## Table of density of states near the Fermi level and change in volume per atom for point defects in crystals that contain carbon

For 18 point defects in crystals that contain carbon, the density of states near the Fermi level and change in volume per atom given here come from PBEsol calculations run in the unnamed code.

\begin{tabular}{lrrrr}
\hline
crystal & crystal structure & defect & DOS within 0.4 eV of the Fermi level (states/eV per atom) & change in volume (\%) \\
\hline
Ti8C5 & R-3m & 12.5\% Zr & 0.526 & 3.99 \\
Zr2CN & P4/mmm & B-doped, cell of 32 atoms & 0.222 & 1.24 \\
YC2 & I4/mmm & B-doped, cell of 24 atoms & 0.248 & 0.93 \\
Ta4AlC3 & P6\_3/mmc & 25\% Hg & 0.284 & 0.87 \\
ZrHf2C2 & R-3m & B-doped, cell of 35 atoms & 0.490 & 0.71 \\
Al2Fe6C & P4/mmm & Mn-doped, cell of 36 atoms & 0.836 & 0.26 \\
Zr8C3N5 & Cm & 20\% O & 0.275 & 0.15 \\
Si7Ge2SnC6 & Pm & P-doped, cell of 32 atoms & 0.133 & 0.05 \\
GaMo2C & P6\_3/mmc & W-doped, cell of 32 atoms & 0.577 & 0.05 \\
SiGe2C & P3m1 & Mn-doped, cell of 32 atoms & 0.170 & -0.02 \\
Nb2W2CN3 & Pm & Ti-doped, cell of 24 atoms & 0.113 & -0.39 \\
TaNbC2 & Cm & Ti-doped, cell of 24 atoms & 0.333 & -0.76 \\
Ti4NbAl2C3 & R3m & 6.25\% V & 0.346 & -0.85 \\
Ta2GaC & P6\_3/mmc & V-doped, cell of 32 atoms & 0.374 & -0.90 \\
TaC & rock salt & 12.5\% Al & 0.300 & -1.45 \\
Zr3C2 & R-3c & 25\% N & 0.622 & -1.65 \\
Si4GeSn2C5 & Cm & B-doped, cell of 36 atoms & 0.029 & -2.24 \\
Si9GeSnC & Cm & 5.56\% Co & 0.231 & -6.30 \\
\hline
\end{tabular}

No clear link between change in volume per atom and density of states near the Fermi level appears among these crystals.